For 6 crystals that contain germanium, the band gaps given below were calculated with WC+SOC using FLEUR. All structures were taken after a relaxation with PBEsol. Only the mean atomic mass is taken from the formula. The other values are calculated.

```json
[
  {"crystal": "TiGeO3", "structure": "cubic perovskite", "mean atomic mass (u)": 33.7, "band gap (eV)": 2.0},
  {"crystal": "NaGe3", "structure": "Cu3Au type", "mean atomic mass (u)": 60.2, "band gap (eV)": 0.0},
  {"crystal": "GeO2", "structure": "fluorite", "mean atomic mass (u)": 34.9, "band gap (eV)": 0.0},
  {"crystal": "GeO2", "structure": "I4_1/amd", "mean atomic mass (u)": 34.9, "band gap (eV)": 2.3},
  {"crystal": "WGe", "structure": "WC type", "mean atomic mass (u)": 128.2, "band gap (eV)": 0.0},
  {"crystal": "GeO2", "structure": "rutile", "mean atomic mass (u)": 34.9, "band gap (eV)": 1.5}
]
```

A larger band gap tends to go with a lower mean atomic mass in this table. For GeO2 (I4_1/amd) and TiGeO3, the band gap is 2.3 eV and 2.0 eV, and the mean atomic mass is 34.9 u and 33.7 u. Here the crystal with the larger band gap has the higher mean atomic mass, against the tendency.